The data cover 10 films with (0001) faces. Their mean nearest-neighbour distance, work function and surface energy were computed in VASP 6.6.1 at the PBEsol level.

| crystal | crystal structure | film | mean nearest-neighbour distance (Å) | work function (eV) | surface energy (J/m²) |
|---|---|---|---|---|---|
| Ru3W(0001) | P6_3/mmc | 8.6 Å | 2.55 | 4.84 | 2.816 |
| Co2Ni(0001) | CdI2 type | 6.0 Å | 2.43 | 5.27 | 2.685 |
| Ni(0001) | hcp | 4.0 Å | 2.41 | 5.19 | 2.186 |
| GaP(0001) | R-3m | 19.1 Å | 2.30 | 4.63 | 1.625 |
| Cu(0001) | hcp | 4.2 Å | 2.49 | 4.91 | 1.597 |
| Ni3S2(0001) | R32 | 7.0 Å | 2.19 | 5.34 | 1.544 |
| TlMo3Te3(0001) | P6_3/m | 4.6 Å | 2.74 | 4.51 | 0.929 |
| Te(0001) | P3_221 | 4.0 Å | 2.60 | 4.18 | 0.608 |
| Mg3Sn(0001) | P6_3/mmc | 10.4 Å | 3.09 | 3.70 | 0.541 |
| Pb(0001) | hcp | 17.5 Å | 3.42 | 3.85 | 0.353 |

The largest value of the mean nearest-neighbour distance is 3.42 Å, for Pb(0001). The smallest is 2.19 Å, for Ni3S2(0001). The mean nearest-neighbour distance and the work function tend to move in opposite directions. Where the mean nearest-neighbour distance is larger, the work function is mostly smaller. Co2Ni(0001) and GaP(0001) go against this tendency. Co2Ni(0001) has the larger mean nearest-neighbour distance of the two (2.43 Å against 2.30 Å). Yet its work function is larger (5.27 eV against 4.63 eV).